Table of minimum direct gaps for crystals of two elements

We calculated the minimum direct gaps of 16 crystals of two elements with LDA in CP2K, and the table summarizes the results. Before these calculations, the structures were relaxed with a different method, PBEsol. Unlike the other columns, the mean atomic mass follows from the chemical formula and needs no calculation.

| crystal | structure | mean atomic mass (u) | minimum direct gap (eV) |
|---|---|---|---|
| Sn3N4 | P6_3/m | 58.88 | 0.244 |
| Si7Ge9 | Pm | 53.14 | 0.265 |
| K3Sb | P6_3/mmc | 59.76 | 0.413 |
| In2S3 | R-3c | 65.16 | 0.489 |
| SiGe4 | C2/m | 63.72 | 0.521 |
| Sn3N4 | Fd-3m | 58.88 | 0.621 |
| FeP4 | C2/c | 35.95 | 0.871 |
| Ag2S | Cmcm | 82.60 | 0.920 |
| Si2Ge | P3m1 | 42.93 | 1.032 |
| Cr2O3 | R-3c | 30.40 | 1.386 |
| Ge3N4 | I-43d | 39.13 | 1.981 |
| Al4C3 | R-3m | 20.57 | 2.109 |
| Ge3N4 | P31c | 39.13 | 2.419 |
| CdF2 | fluorite | 50.14 | 3.192 |
| ZrO2 | P4_2/mnm | 41.07 | 3.467 |
| KF | rock salt | 29.05 | 6.003 |

Crystals with a larger minimum direct gap mostly have a lower mean atomic mass, though this is a tendency and not a strict rule. The trend does not hold for Ag2S and Si7Ge9. The minimum direct gap is 0.920 eV for Ag2S and 0.265 eV for Si7Ge9, while the mean atomic mass is 82.60 u and 53.14 u respectively, so the mean atomic mass of Ag2S is higher. CdF2 is a further exception. Its minimum direct gap is larger than that of FeP4 (3.192 eV against 0.871 eV), yet its mean atomic mass is higher than that of FeP4 (50.14 u against 35.95 u). Looking at the minimum direct gap column, the largest value is 6.003 eV for KF and the smallest is 0.244 eV for Sn3N4 (P6_3/m).